# Crystals that contain palladium: minimum optical phonon frequency, maximum zone-centre phonon frequency without LO shift and mean nearest-neighbour distance

For 6 crystals that contain palladium, we calculated the minimum optical phonon frequency, maximum zone-centre phonon frequency without LO shift and mean nearest-neighbour distance with PBE in SIESTA 5.4.2, and the results are gathered in the table below.

<table>
<tr><th>crystal</th><th>min. optical phonon at Γ (cm⁻¹)</th><th>max. phonon at Γ, no LO shift (cm⁻¹)</th><th>mean nearest-neighbour distance (Å)</th></tr>
<tr><td>Li2CdPd (Heusler)</td><td>100</td><td>434.77</td><td>2.702</td></tr>
<tr><td>Au2PdPbO4 (I-4m2)</td><td>33</td><td>447.77</td><td>2.222</td></tr>
<tr><td>Mg2ZnPd (P4/mmm)</td><td>126</td><td>300.53</td><td>2.782</td></tr>
<tr><td>PdPt (P4/mmm)</td><td>134</td><td>200.33</td><td>2.788</td></tr>
<tr><td>Tl2PdCl4 (P4/mmm)</td><td>36</td><td>310.13</td><td>2.611</td></tr>
<tr><td>LiPd2Ge (Heusler)</td><td>118</td><td>415.09</td><td>2.645</td></tr>
</table>

Among these crystals, PdPt has the largest mean nearest-neighbour distance, at 2.788 Å, and Au2PdPbO4 the smallest mean nearest-neighbour distance, at 2.222 Å. Crystals with a higher minimum optical phonon frequency mostly have a larger mean nearest-neighbour distance as well, although this is a tendency rather than a strict rule. An exception appears with LiPd2Ge and Li2CdPd. The mean nearest-neighbour distance of LiPd2Ge is smaller (2.645 Å, against 2.702 Å for Li2CdPd), even though LiPd2Ge has the higher minimum optical phonon frequency (118 cm⁻¹, against 100 cm⁻¹).